Elastic constant C13 and shear modulus across crystals of space group P-3m1, calculated values

The elastic constant C13 and shear modulus of 10 crystals of space group P-3m1 are tabulated below. I obtained them from calculations with SevenNet-l3i5, carried out in SevenNet 0.13.0.

```
crystal	C13 (GPa)	shear modulus (GPa)
Zr5TiN6	180	123.3
HfMo2N3	282	97.1
TiTa2Co9	148	71.3
ZrAlN2	84	65.7
ScGaCu2O4	107	47.2
Al3CuRh	90	39.9
SrZrI2	27	23.2
SrCa2As2	26	17.9
CuPd5Sn6	73	14.0
CuAu2Ge3	72	8.3
```

Zr5TiN6 has the highest shear modulus in the table, at 123.3 GPa, and CuAu2Ge3 the lowest shear modulus, at 8.3 GPa. The data show a positive link between elastic constant C13 and shear modulus, although some crystals may not follow it.

Not every crystal fits. Compared with SrZrI2, CuPd5Sn6 has a higher elastic constant C13 (73 GPa versus 27 GPa) but a lower shear modulus (14.0 GPa versus 23.2 GPa). Taking only the 3 crystals that contain nitrogen, I get a mean shear modulus of 95.4 GPa, compared with 31.7 GPa for all other entries.